Minimum direct gap, ionisation energy and electron affinity of films with (100) faces

For each of 16 films with (100) faces, minimum direct gap, ionisation energy and electron affinity are given. These were obtained with HSE06@PBE, run in GPAW 26.7.0. Prior to these calculations, all structures had been relaxed with r2SCAN.

\begin{tabular}{lrrrrr}
\hline
crystal & crystal structure & film & minimum direct gap (eV) & ionisation energy (eV) & electron affinity (eV) \\
\hline
NaBF4(100) & Cmcm & 6.8 Å & 10.180 & 11.2 & 1.12 \\
Al2O3(100) & C2/m & 5.8 Å & 6.221 & 8.3 & 2.16 \\
CaLi2SiO4(100) & I-42m & 7.6 Å & 5.373 & 8.2 & 2.85 \\
K5Br2Cl3(100) & C2/m & 13.3 Å & 5.122 & 7.3 & 2.23 \\
SrHBr(100) & P4/nmm & 12.5 Å & 4.725 & 5.9 & 1.22 \\
MgZn4S5(100) & Imm2 & 5.7 Å & 3.735 & 6.8 & 3.11 \\
Cd2SeS(100) & Pmn2\_1 & 4.3 Å & 2.842 & 6.5 & 3.63 \\
Cd5SeS4(100) & Imm2 & 6.2 Å & 2.539 & 6.5 & 3.92 \\
LaHS(100) & P4/nmm & 8.1 Å & 2.245 & 4.6 & 2.32 \\
Cd3TeSeS(100) & Imm2 & 6.5 Å & 1.954 & 5.8 & 3.89 \\
Cs2PdI6(100) & I4/mmm & 4.4 Å & 1.740 & 6.4 & 4.63 \\
Ga5As2P3(100) & C2 & 8.7 Å & 1.687 & 5.1 & 3.55 \\
BeCdSn2P4(100) & I-4 & 11.3 Å & 1.494 & 5.2 & 3.72 \\
GaInAg2Se4(100) & I-4 & 12.0 Å & 1.462 & 6.3 & 5.01 \\
GaAlAs2(100) & Pmn2\_1 & 6.1 Å & 0.949 & 5.6 & 4.66 \\
KMgBi(100) & P4/nmm & 7.3 Å & 0.844 & 3.9 & 3.04 \\
\hline
\end{tabular}

At 10.180 eV, the minimum direct gap of NaBF4(100) is the largest in the table. The smallest is that of KMgBi(100), at 0.844 eV. A tendency is seen: as the ionisation energy rises, the minimum direct gap mostly rises with it. Against this trend, the minimum direct gap of GaInAg2Se4(100) (1.462 eV) is smaller than that of LaHS(100) (2.245 eV), even though the ionisation energy of GaInAg2Se4(100) (6.3 eV) is higher than that of LaHS(100) (4.6 eV). The mean minimum direct gap is 1.366 eV for the 3 crystals that contain gallium and 3.770 eV for all others.